The static permittivity, mean nearest-neighbour distance and minimum optical phonon frequency given here for 10 crystals that contain hydrogen are calculated values (r2SCAN, the unnamed code). The mean atomic mass in the table is determined by the composition alone and is not an output of the calculations.

| crystal | mean atomic mass (u) | static relative permittivity | mean nearest-neighbour distance (Å) | min. optical phonon at Γ (cm⁻¹) |
|---|---|---|---|---|
| CsPH2O4 (P2_1) | 29 | 5.8 | 1.459 | 44.77 |
| Li2PtH6 (Fm-3m) | 24 | 12.3 | 1.793 | 45.19 |
| LiHS (Ama2) | 13 | 4.9 | 1.724 | 135.36 |
| Ag2H6SeSO10 (P1) | 25 | 6.5 | 1.348 | 38.51 |
| Li4HN (I4_1/a) | 7 | 10.9 | 1.940 | 172.72 |
| K2MgH4 (I4/mmm) | 15 | 7.2 | 2.229 | 114.04 |
| MgH2 (Pnma) | 9 | 24.6 | 1.983 | 127.84 |
| MgH2 (Pbcn) | 9 | 9.9 | 1.908 | 189.78 |
| LaH2F (P6/mmm) | 40 | 13.2 | 2.370 | 60.95 |
| MgH2 (Pa-3) | 9 | 22.1 | 1.956 | 153.96 |

The highest static permittivity in the table is found for MgH2 (Pnma), with 24.6. The lowest static permittivity is that of LiHS, with 4.9. Crystals with a higher static permittivity tend to have a larger mean nearest-neighbour distance, although not without exception. One deviation concerns Li2PtH6 and K2MgH4: with 12.3 against 7.2, Li2PtH6 has the higher static permittivity, yet its mean nearest-neighbour distance, 1.793 Å, is smaller than the 2.229 Å of K2MgH4. For the 4 crystals that contain magnesium, the mean static permittivity is 16.0. For the remaining crystals it is 8.9.